Below are calculated surface energy and mean nearest-neighbour distance for 8 films with (010) faces. Method: MACE-MPA-0+D3(BJ), program: MACE.

| crystal | crystal structure | film | surface energy (J/m²) | mean nearest-neighbour distance (Å) |
|---|---|---|---|---|
| Ca3MnO4(010) | C2/m | 5.0 Å | 1.761 | 2.200 |
| In2O3(010) | Pbcn | 5.6 Å | 1.524 | 2.109 |
| HfTiO4(010) | P2_12_12 | 7.6 Å | 1.478 | 1.924 |
| Y2Si2O7(010) | P2_1/c | 5.4 Å | 1.328 | 1.743 |
| TiSiO4(010) | Cmmm | 6.2 Å | 0.991 | 1.786 |
| Cu2GeSe3(010) | Cc | 6.0 Å | 0.576 | 2.381 |
| InCuSeS(010) | Cc | 4.1 Å | 0.539 | 2.343 |
| RbKCu2O4(010) | Amm2 | 9.4 Å | 0.390 | 2.048 |

The surface energy runs from 0.390 J/m² for RbKCu2O4(010) up to 1.761 J/m² for Ca3MnO4(010). Surface energy and mean nearest-neighbour distance don't follow each other in any obvious way here. For the 3 crystals that contain copper, the surface energy averages 0.502 J/m². The others average 1.416 J/m².